Exercise: comparing change in volume per atom and distance to the site's neighbours across indium-doped crystals that contain silicon

Here are 11 indium-doped crystals that contain silicon together with their change in volume per atom and distance to the site's neighbours. These values are calculated, not measured: the method is GFN1-xTB, and the program is tblite.

```json
[
  {"crystal": "Si2GeN4", "crystal structure": "Pm", "defect": "In-doped, cell of 28 atoms", "change in volume (%)": 3.2, "mean distance to neighbours (Å)": 2.100},
  {"crystal": "CoSi", "crystal structure": "P2_13", "defect": "In-doped, cell of 32 atoms", "change in volume (%)": 2.2, "mean distance to neighbours (Å)": 2.701},
  {"crystal": "SiC", "crystal structure": "P6_3mc", "defect": "In-doped, +1% biaxial strain in the (0001) plane, cell of 32 atoms", "change in volume (%)": 1.4, "mean distance to neighbours (Å)": 2.188},
  {"crystal": "SiGe5", "crystal structure": "Imm2", "defect": "In-doped, +1% biaxial strain in the (001) plane, cell of 30 atoms", "change in volume (%)": 0.3, "mean distance to neighbours (Å)": 2.680},
  {"crystal": "SiGe3", "crystal structure": "C2/m", "defect": "In-doped, +1% biaxial strain in the (11-20) plane, cell of 32 atoms", "change in volume (%)": 0.3, "mean distance to neighbours (Å)": 2.664},
  {"crystal": "Si3Ge2", "crystal structure": "R-3m", "defect": "In-doped, cell of 30 atoms", "change in volume (%)": 0.2, "mean distance to neighbours (Å)": 2.680},
  {"crystal": "Si5GeSn2", "crystal structure": "Pm", "defect": "In-doped, cell of 32 atoms", "change in volume (%)": -0.1, "mean distance to neighbours (Å)": 2.712},
  {"crystal": "Si5Sn", "crystal structure": "I-4m2", "defect": "In-doped, cell of 30 atoms", "change in volume (%)": -0.4, "mean distance to neighbours (Å)": 2.669},
  {"crystal": "Si3Sn", "crystal structure": "P-4m2", "defect": "In-doped, cell of 32 atoms", "change in volume (%)": -0.5, "mean distance to neighbours (Å)": 2.670},
  {"crystal": "SiGeSn2", "crystal structure": "R3m", "defect": "In-doped, cell of 28 atoms", "change in volume (%)": -0.6, "mean distance to neighbours (Å)": 2.660},
  {"crystal": "Si3GeSn", "crystal structure": "R3m", "defect": "In-doped, cell of 30 atoms", "change in volume (%)": -0.8, "mean distance to neighbours (Å)": 2.635}
]
```

If we sort the crystals by change in volume per atom, the distance to the site's neighbours values come out in no recognisable order.